## Calculated change in volume per atom and substitution energy of point defects in crystals that contain rhodium

Here the change in volume per atom and substitution energy of 13 point defects in crystals that contain rhodium are shown. Each value was calculated in UPET, with PET-OMat-S as the method.

```json
[
  {"crystal": "MnRhSb", "crystal structure": "half-Heusler", "defect": "Si-doped, cell of 24 atoms", "change in volume (%)": -2.1, "substitution energy (eV)": 0.141},
  {"crystal": "Rh2As", "crystal structure": "antifluorite", "defect": "P-doped, cell of 24 atoms", "change in volume (%)": -1.2, "substitution energy (eV)": -0.871},
  {"crystal": "Rh3Si2", "crystal structure": "P-3m1", "defect": "Fe-doped, cell of 30 atoms", "change in volume (%)": -0.9, "substitution energy (eV)": 1.228},
  {"crystal": "VRh", "crystal structure": "P4/mmm", "defect": "Co-doped, cell of 32 atoms", "change in volume (%)": -0.8, "substitution energy (eV)": 0.551},
  {"crystal": "Ti2Al2RhIrRu2", "crystal structure": "I4mm", "defect": "Co-doped, cell of 32 atoms", "change in volume (%)": -0.7, "substitution energy (eV)": 1.014},
  {"crystal": "TaAl5Rh4", "crystal structure": "P4/mmm", "defect": "Co-doped, cell of 40 atoms", "change in volume (%)": -0.2, "substitution energy (eV)": 2.352},
  {"crystal": "Al6CoRh", "crystal structure": "P-6m2", "defect": "Zn-doped, cell of 32 atoms", "change in volume (%)": -0.1, "substitution energy (eV)": 0.293},
  {"crystal": "Al3Rh2Ru", "crystal structure": "P4/mmm", "defect": "Zn-doped, cell of 24 atoms", "change in volume (%)": 0.1, "substitution energy (eV)": 1.331},
  {"crystal": "Li4RhH4", "crystal structure": "I4/m", "defect": "Pd-doped, cell of 36 atoms", "change in volume (%)": 0.1, "substitution energy (eV)": 0.426},
  {"crystal": "CoRh", "crystal structure": "R-3m", "defect": "Cu-doped, cell of 32 atoms", "change in volume (%)": 0.2, "substitution energy (eV)": 0.062},
  {"crystal": "MgRh6As4", "crystal structure": "P-6m2", "defect": "Pt-doped, cell of 33 atoms", "change in volume (%)": 0.5, "substitution energy (eV)": 0.359},
  {"crystal": "Li2GaRh", "crystal structure": "F-43m", "defect": "Pd-doped, cell of 32 atoms", "change in volume (%)": 0.7, "substitution energy (eV)": -0.309},
  {"crystal": "LiRh2As", "crystal structure": "Heusler", "defect": "Ag-doped, cell of 32 atoms", "change in volume (%)": 1.6, "substitution energy (eV)": 1.771}
]
```

In this table, substitution energy and change in volume per atom are not related in any clear way. Of all crystals in the table, Ag-doped LiRh2As has the largest change in volume per atom, 1.6 %, while Si-doped MnRhSb has the smallest change in volume per atom, -2.1 %. Here the defects carry no charge. Atoms are taken from or given to the pure elements when the energies are calculated.